Point defects in crystals that contain silicon compared by density of states near the Fermi level and defect formation energy

For each of 17 point defects in crystals that contain silicon the table gives density of states near the Fermi level and defect formation energy from PBEsol calculations run in VASP.

```
crystal,crystal structure,defect,DOS within 0.4 eV of the Fermi level (states/eV per atom),defect formation energy (eV)
ThPt2Si2,Immm,"N interstitial, −1.2% biaxial strain in the (100) plane, cell of 26 atoms",0.46,0.8
Ti8Si7Ge,C2/m,"Ti vacancy (site 3 of 3), cell of 31 atoms",0.64,1.7
CoNiSi4,R-3m,"Ni-on-Co antisite, cell of 24 atoms",0.17,0.5
HfSi2,Cmcm,"O interstitial, cell of 31 atoms",0.25,-1.3
Li15Si4,I-43d,"Si interstitial, cell of 39 atoms",0.16,1.2
Ni3Pd2PtSi3,Amm2,"Pt-on-Si antisite (next to 6 Ni, 2 Pd and 1 Pt), cell of 36 atoms",0.39,4.1
TiNiSi2,Pmmn,"Ti-on-Ni antisite, cell of 32 atoms",0.51,0.6
Ni3Si,P4/mmm,"Ni vacancy (site 1 of 2), +2% biaxial strain in the (001) plane, cell of 31 atoms",0.55,1.1
Pt2MoSi3,Pmc2_1,"Pt-on-Mo antisite, cell of 24 atoms",0.24,1.1
Ti3Ir3Si2Ge,P-6,"Ir-on-Si antisite (next to 6 Ir and 3 Ti), cell of 27 atoms",0.59,1.7
Co3NiSi8,Cmmm,"Ni-on-Co antisite (site 2 of 2), cell of 24 atoms",0.22,0.2
Ti3MoSi4,Pmmm,"Ti vacancy (site 1 of 3), −1.5% biaxial strain in the (010) plane, cell of 31 atoms",0.61,1.6
Si3C,R-3m,"Si vacancy (next to 3 C), cell of 31 atoms",0.26,3.8
ZrTiSi4,F222,"B interstitial, cell of 37 atoms",0.29,-0.1
Pt4SiGe,C2/m,"Ge vacancy, cell of 23 atoms",0.33,2.4
NbWMoSi6,Fmm2,"Si vacancy (next to 1 Mo, 3 Nb, 5 Si and 1 W), cell of 26 atoms",0.38,3.3
MoSi4C5,P3m1,"Mo vacancy, cell of 39 atoms",0.18,2.9
```

The highest density of states near the Fermi level belongs to the Ti vacancy in Ti8Si7Ge, at 0.64 states/eV per atom, and the lowest density of states near the Fermi level to the Si interstitial in Li15Si4, at 0.16 states/eV per atom. Here the defect formation energy gives no clear indication of the density of states near the Fermi level.

The energies refer to neutral defects and to atoms taken from or returned to the pure elements.